For 9 crystals of space group Cm, the density, band gap and volume per atom were computed at the LDA level with CP2K 2026.2. The results are collected in the table. No calculation is required for the mean atomic mass, which is determined by the formula.

| crystal | mean atomic mass (u) | density (g/cm³) | band gap (eV) | volume per atom (Å³) |
|---|---|---|---|---|
| MgZn2CdTe4 | 97 | 5.35 | 1.248 | 30.2 |
| InSb3Te5Se | 120 | 6.60 | 0.000 | 30.1 |
| MgCdTeS | 74 | 4.43 | 1.077 | 27.8 |
| Ga2TeSe | 87 | 5.42 | 0.000 | 26.5 |
| Ge7Sn | 78 | 5.62 | 0.000 | 23.2 |
| Ge2SbPO | 63 | 4.96 | 0.000 | 21.0 |
| AlGa4AsP4 | 50 | 4.14 | 1.383 | 20.2 |
| Al5BP3N3 | 23 | 2.88 | 0.000 | 13.5 |
| ScGa2BN4 | 31 | 5.04 | 2.203 | 10.3 |

- The volume per atom ranges from 10.3 Å³ for ScGa2BN4 to 30.2 Å³ for MgZn2CdTe4.
- Crystals with a larger volume per atom tend to have a higher mean atomic mass as well.
- This tendency is not followed by MgZn2CdTe4 and InSb3Te5Se. Although MgZn2CdTe4 has the larger volume per atom (30.2 Å³ against 30.1 Å³), its mean atomic mass is lower (97 u against 120 u).
- A mean volume per atom of 28.6 Å³ is found for the 4 crystals that contain tellurium, compared with 17.6 Å³ for the remainder.